Young's modulus, minimum optical phonon frequency, density and mean nearest-neighbour distance across crystals of space group F-43m

The table below lists 12 crystals of space group F-43m with their Young's modulus, minimum optical phonon frequency, density and mean nearest-neighbour distance, all calculated with r2SCAN in the unnamed code.

```
crystal     Young's modulus (GPa)  min. optical phonon at Γ (cm⁻¹)  density (g/cm³)  mean nearest-neighbour distance (Å)
TaAgPtRu                    132.8                              131            15.44                               2.7336
LiScCo4Se8                   78.6                               91             5.59                               2.4196
SnSiO4                       66.4                             -115             2.63                               1.6572
CsLiCrO4                     39.1                              -38             3.18                               1.9212
AlNiAg2                      40.4                              136             8.50                               2.6740
TiNbAlMo                    153.7                              181             6.70                               2.7693
TiTaAlW                     168.4                              140            11.24                               2.7628
NbNiWMo                     161.3                              130            11.88                               2.6955
TaAlWMo                     112.5                              104            12.64                               2.7503
CsLiWO4                      37.8                              -73             4.28                               2.0377
TiNbRuMo                    247.1                              199             9.01                               2.7247
TaVRuW                      290.2                              165            14.27                               2.6932
```

There is a tendency for the Young's modulus to be higher where the minimum optical phonon frequency is higher. Compare AlNiAg2 with TaAlWMo: at 136 cm⁻¹ against 104 cm⁻¹, the minimum optical phonon frequency of AlNiAg2 is higher, while its Young's modulus of 40.4 GPa is lower than the 112.5 GPa of TaAlWMo.

A further exception is CsLiCrO4 compared with SnSiO4. Its minimum optical phonon frequency is higher (-38 cm⁻¹ vs. -115 cm⁻¹), while its Young's modulus is lower (39.1 GPa vs. 66.4 GPa). CsLiWO4 sits at the low end with a Young's modulus of 37.8 GPa, and TaVRuW at the high end with 290.2 GPa. The 3 crystals that contain ruthenium have a mean Young's modulus of 223.4 GPa, against 95.4 GPa for the rest. Negative entries in this table are imaginary frequencies written with a minus sign. Their presence shows that the structure is not stable as given.